Calculated Debye temperature, formation energy and minimum optical phonon frequency of crystals that contain silicon

We calculated the Debye temperature, formation energy and minimum optical phonon frequency of 12 crystals that contain silicon with PET-OMAD-S, using UPET, and collected the results in the table below.

```json
[
  {"crystal": "Ti3NbSi2Ge2 (Pmmm)", "elastic Debye temperature (K)": 364.87, "formation energy (eV/atom)": -0.5113, "min. optical phonon at Γ (cm⁻¹)": -42},
  {"crystal": "Si7Ge3Sn4 (R3m)", "elastic Debye temperature (K)": 279.18, "formation energy (eV/atom)": 0.1162, "min. optical phonon at Γ (cm⁻¹)": 19},
  {"crystal": "PdPt3Si4 (Pm)", "elastic Debye temperature (K)": 325.85, "formation energy (eV/atom)": -0.7140, "min. optical phonon at Γ (cm⁻¹)": 34},
  {"crystal": "ZnSiBiAs (R3m)", "elastic Debye temperature (K)": 218.19, "formation energy (eV/atom)": 0.0571, "min. optical phonon at Γ (cm⁻¹)": 41},
  {"crystal": "PdPtSi (Amm2)", "elastic Debye temperature (K)": 266.90, "formation energy (eV/atom)": -0.7238, "min. optical phonon at Γ (cm⁻¹)": 44},
  {"crystal": "In2PdSi2 (P-3m1)", "elastic Debye temperature (K)": 187.88, "formation energy (eV/atom)": 0.0178, "min. optical phonon at Γ (cm⁻¹)": 45},
  {"crystal": "Pt2SiSn (Pmn2_1)", "elastic Debye temperature (K)": 259.47, "formation energy (eV/atom)": -0.6334, "min. optical phonon at Γ (cm⁻¹)": 52},
  {"crystal": "HfPdWSi (Pmmm)", "elastic Debye temperature (K)": 329.69, "formation energy (eV/atom)": -0.3573, "min. optical phonon at Γ (cm⁻¹)": 102},
  {"crystal": "HfTa2Si6 (C222)", "elastic Debye temperature (K)": 485.71, "formation energy (eV/atom)": -0.5831, "min. optical phonon at Γ (cm⁻¹)": 103},
  {"crystal": "ZrHf3Si4 (Pm)", "elastic Debye temperature (K)": 398.04, "formation energy (eV/atom)": -0.9303, "min. optical phonon at Γ (cm⁻¹)": 111},
  {"crystal": "Si5SnC6 (Cm)", "elastic Debye temperature (K)": 870.94, "formation energy (eV/atom)": -0.0212, "min. optical phonon at Γ (cm⁻¹)": 129},
  {"crystal": "MoSiN2 (R-3m)", "elastic Debye temperature (K)": 897.83, "formation energy (eV/atom)": -0.4805, "min. optical phonon at Γ (cm⁻¹)": 209}
]
```

The formation energy and the Debye temperature appear unrelated in this table, at least in any clear way. The formation energy is highest for Si7Ge3Sn4 (0.1162 eV/atom) and lowest for ZrHf3Si4 (−0.9303 eV/atom). Among the 3 crystals that contain platinum, the mean formation energy comes to −0.6904 eV/atom. The other crystals reach a mean of −0.2992 eV/atom.

In the phonon table, negative frequencies stand for imaginary ones, which means the structure is not stable in this form. Keep in mind that these calculations say nothing about whether each crystal can actually be made. Some are known only on paper.